This table holds calculated maximum gap near the Fermi level and substitution energy for 8 indium-doped crystals that contain tellurium. The method was PBE, and the program was VASP.

```
crystal     crystal structure                      defect  max. gap near the Fermi level (eV)  substitution energy (eV)
MgTe                 wurtzite  In-doped, cell of 36 atoms                                 1.4                       1.8
MgMnTe2                 P-4m2  In-doped, cell of 32 atoms                                 1.1                       1.5
ZnTe              zinc blende  In-doped, cell of 32 atoms                                 0.8                       1.2
Zn4TeSe3                P-43m  In-doped, cell of 32 atoms                                 0.6                       1.2
Zn5Te3Se2                 R3m  In-doped, cell of 30 atoms                                 0.6                       1.2
HgTe                   P3_121  In-doped, cell of 24 atoms                                 0.4                       0.1
ZnHg2Te3                   C2  In-doped, cell of 24 atoms                                 0.2                       0.2
Ge2SnTeSe2               P3m1  In-doped, cell of 24 atoms                                 0.2                       0.1
```

In most cases, where the substitution energy is higher, the maximum gap near the Fermi level is larger. The trend fails for In-doped ZnHg2Te3 against In-doped HgTe. Substitution energy: 0.2 eV and 0.1 eV. Maximum gap near the Fermi level: 0.2 eV and 0.4 eV. The maximum gap near the Fermi level of In-doped ZnHg2Te3 is smaller despite the higher substitution energy.

Neutral defects only. The reference for exchanged atoms is the pure elements.